For 11 crystals that contain tin the calculated bulk modulus and longitudinal speed of sound are given below. The calculations used AM05 and were run in SIESTA.

| crystal | structure | bulk modulus (GPa) | longitudinal speed of sound (km/s) |
|---|---|---|---|
| SrSnO3 | cubic perovskite | 148.9 | 6.76 |
| SnTe | rock salt | 45.9 | 3.68 |
| BaSnO3 | cubic perovskite | 131.4 | 6.07 |
| Mg2Sn | antifluorite | 44.3 | 4.84 |
| NaSn3 | Cu3Au type | 39.3 | 3.02 |
| Ba3SnO | Pm-3m | 41.1 | 3.73 |
| HfRu2Sn | Heusler | 218.9 | 5.46 |
| Sn5Te4S | I4/mmm | 49.5 | 3.75 |
| SnSb | rock salt | 59.5 | 3.77 |
| MgSnN2 | R3m | 113.2 | 6.09 |
| Ba6GeSnO2 | Fm-3m | 40.7 | 3.74 |

The highest longitudinal speed of sound in the table belongs to SrSnO3 (6.76 km/s), the lowest to NaSn3 (3.02 km/s). In most pairs of crystals, the one with the higher bulk modulus also has the higher longitudinal speed of sound. Compare SnTe and Ba6GeSnO2: bulk modulus 45.9 GPa and 40.7 GPa, longitudinal speed of sound 3.68 km/s and 3.74 km/s. Here the crystal with the higher bulk modulus has the lower longitudinal speed of sound, against the trend.